Calculated effective electron mass, band gap, lattice parameter a and density of crystals of space group P-43m that contain selenium

We report the effective electron mass, band gap, lattice parameter a and density of 16 crystals of space group P-43m that contain selenium. Every value results from a calculation with r2SCAN in VASP 6.6.1.

| crystal | electron mass (mₑ) | band gap (eV) | a (Å) | density (g/cm³) |
|---|---|---|---|---|
| Mg3BeSe4 | 0.218 | 3.4 | 5.747 | 3.480 |
| MgBe3Se4 | 0.403 | 3.2 | 5.372 | 3.933 |
| Na3SrYSe4 | 0.395 | 3.0 | 6.623 | 3.209 |
| Na3YMgSe4 | 0.611 | 2.7 | 6.356 | 3.221 |
| Mg4Te3Se | 0.233 | 2.7 | 6.328 | 3.663 |
| Be4TeSe3 | 0.321 | 2.5 | 5.296 | 4.477 |
| Be4Te3Se | 0.377 | 2.4 | 5.543 | 4.855 |
| Zn4Te3Se | 0.121 | 1.6 | 6.004 | 5.549 |
| NbCu3Se4 | 1.068 | 1.5 | 5.667 | 5.468 |
| Cd4Se3S | 0.105 | 1.1 | 6.074 | 5.326 |
| Na5Ag3Se4 | 0.144 | 1.0 | 6.558 | 4.441 |
| Cd4Te3Se | 0.088 | 1.0 | 6.454 | 5.631 |
| VCu3Se4 | 1.638 | 1.0 | 5.588 | 5.304 |
| Cd4TeSe3 | 0.088 | 0.9 | 6.244 | 5.554 |
| Zr3HfSe8 | 0.397 | 0.8 | 6.595 | 6.275 |
| HfTi3Se8 | 0.259 | 0.3 | 6.394 | 6.058 |

The density ranges from 3.209 g/cm³ for Na3SrYSe4 to 6.275 g/cm³ for Zr3HfSe8. The band gap and the density run in opposite directions: where the band gap is larger, the density is usually lower. The trend does not hold for Zn4Te3Se and Na5Ag3Se4. Although the band gap of Zn4Te3Se is larger (1.6 eV against 1.0 eV), its density is higher (5.549 g/cm³ against 4.441 g/cm³). We split the table into the 4 crystals that contain magnesium and the others. Their mean density is 3.574 g/cm³ and 5.179 g/cm³, respectively.